For 13 crystals that contain phosphorus, the table gives the longitudinal speed of sound, density and transverse speed of sound. The values come from calculations with PET-OMat-S, carried out in UPET 0.3.1.

```
crystal,structure,longitudinal speed of sound (km/s),density (g/cm³),transverse speed of sound (km/s)
CaMg2AsP,P3m1,6.002,2.839,3.643
Ga6Sb3As2P,P31m,4.269,5.058,2.467
Al6Sb2As3P,Pm,5.445,3.634,3.090
Sc2BiP,R-3m,4.170,6.062,1.977
Ga3AsP2,Imm2,5.447,4.397,3.213
CsV2P2,I4/mmm,3.950,4.150,2.257
CdSnP2,I-42d,4.512,4.641,2.519
CsBe4P3,P4/mmm,5.691,3.161,3.475
Al3P2N,I-4m2,8.466,2.589,4.817
AlCo6P4,P-6m2,6.766,6.787,3.398
Al5As2P3,Cm,6.827,2.866,3.888
ScP,rock salt,7.133,3.348,4.211
Al2InP2N,I-4m2,6.345,3.724,3.428
```

As a rule, a higher longitudinal speed of sound goes with a higher transverse speed of sound, though the rule need not hold for every pair. Compare AlCo6P4 with CaMg2AsP. The longitudinal speed of sound is 6.766 km/s for AlCo6P4 and 6.002 km/s for CaMg2AsP. The transverse speed of sound, however, is 3.398 km/s for AlCo6P4 and 3.643 km/s for CaMg2AsP, so it is lower for AlCo6P4.

Of all crystals in the table, Al3P2N has the highest transverse speed of sound, at 4.817 km/s. The lowest transverse speed of sound belongs to Sc2BiP, at 1.977 km/s. The 5 crystals that contain aluminium have a mean transverse speed of sound of 3.724 km/s. The others average 2.970 km/s.